Surface energy, work function and mean nearest-neighbour distance of films with (111) faces

The table lists the surface energy, work function and mean nearest-neighbour distance of 15 films with (111) faces, calculated with r2SCAN in the unnamed plane-wave code.

| crystal | crystal structure | film | surface energy (J/m²) | work function (eV) | mean nearest-neighbour distance (Å) |
|---|---|---|---|---|---|
| V(111) | bcc | 16.2 Å | 2.971 | 3.90 | 2.4614 |
| Ti3Au(111) | Cu3Au type | 11.6 Å | 1.974 | 4.34 | 2.8388 |
| Ti3Ag(111) | Cu3Au type | 9.3 Å | 1.845 | 4.22 | 2.8263 |
| Cu3Pt(111) | Cu3Au type | 6.5 Å | 1.643 | 5.14 | 2.5670 |
| Pd(111) | fcc | 15.9 Å | 1.482 | 5.22 | 2.7604 |
| YB6(111) | Pm-3m | 7.0 Å | 1.431 | 4.69 | 1.7962 |
| NbCd3(111) | Cu3Au type | 9.8 Å | 1.412 | 4.12 | 2.8856 |
| LaPd3(111) | Cu3Au type | 7.3 Å | 1.233 | 3.54 | 2.8962 |
| CeAl3(111) | Cu3Au type | 19.9 Å | 1.215 | 3.38 | 2.9638 |
| NiSi2(111) | fluorite | 15.6 Å | 1.128 | 4.66 | 2.3103 |
| Th3Y(111) | Cu3Au type | 8.6 Å | 1.048 | 3.67 | 3.4905 |
| In8Ag3Au(111) | Pm-3m | 3.8 Å | 0.552 | 4.23 | 2.7860 |
| PdTe2(111) | Pa-3 | 7.6 Å | 0.473 | 4.94 | 2.6629 |
| YSn3(111) | Cu3Au type | 13.4 Å | 0.438 | 3.95 | 3.1415 |
| TiGa3(111) | Cu3Au type | 11.4 Å | 0.432 | 4.32 | 2.7029 |

The work function and the mean nearest-neighbour distance mostly move in opposite directions across the table. The trend fails for Ti3Au(111) against V(111): Ti3Au(111) leads in work function (4.34 eV against 3.90 eV), but its mean nearest-neighbour distance is larger (2.8388 Å against 2.4614 Å). V(111) and YSn3(111) agree closely in work function at 3.90 eV and 3.95 eV, but their mean nearest-neighbour distances of 2.4614 Å and 3.1415 Å are clearly apart.